Table of formation energy and volume per atom for crystals of space group Pmm2

Here we look at 8 crystals of space group Pmm2. The table shows their formation energy and volume per atom. We calculated these values with r2SCAN, using VASP 6.6.1.

| crystal | formation energy (eV/atom) | volume per atom (Å³) |
|---|---|---|
| AlGaIn2SbAs3 | -0.38 | 27.018 |
| ZrWMo2Si4 | -0.18 | 15.704 |
| HfTi2VO8 | -3.17 | 9.999 |
| IrRu3 | -0.05 | 13.727 |
| Ti2NbWSi4 | -0.30 | 14.969 |
| TiTaCu6 | 0.00 | 12.858 |
| Ti3NbSi2Ge2 | -0.40 | 15.728 |
| TaNbC2 | -0.27 | 11.574 |

Let us start with the volume per atom. AlGaIn2SbAs3 has the largest volume per atom in the table, at 27.018 Å³. HfTi2VO8 has the smallest, at 9.999 Å³. Next, compare the volume per atom with the formation energy. In this table, the two show no clear relation.